Computed band gaps across crystals that contain oxygen

Using the unnamed code with r2SCANh, we calculated the band gaps of 13 crystals that contain oxygen. The results are tabulated here. All structures had previously been relaxed at the PBEsol level. Unlike the other columns, the mean atomic mass comes from the formula alone.

```
crystal            mean atomic mass (u)  band gap (eV)
MgZn3O4 (P3m1)                    35.56          2.579
MgZnO2 (R-3m)                     30.42          4.295
MgHg3O4 (P3m1)                    86.26          0.000
GaInO3 (R3c)                      46.51          3.247
VTlO3 (Pbcm)                      60.66          3.776
GeO2 (I-42d)                      34.88          5.384
Ba2TiSnO6 (Amm2)                  53.72          3.774
BaCaZr2O6 (I-42m)                 45.59          5.146
TiO2 (P3_221)                     26.62          4.811
CsNbWO6 (Imma)                    56.18          3.865
SnSiO4 (Cmmm)                     35.13          3.817
Li2O (Pn-3m)                       9.96          4.052
SrZrTeO2 (P4/mmm)                 67.69          2.751
```

Crystals with a larger band gap tend to have a lower mean atomic mass. This does not hold for VTlO3 and MgZn3O4: VTlO3 has the larger band gap (3.776 eV against 2.579 eV), but its mean atomic mass is higher (60.66 u against 35.56 u). Crystals that contain magnesium (3 in total) have a mean band gap of 2.291 eV, against 4.062 eV for the others. We find the smallest band gap for MgHg3O4, 0.000 eV, and the largest for GeO2, 5.384 eV.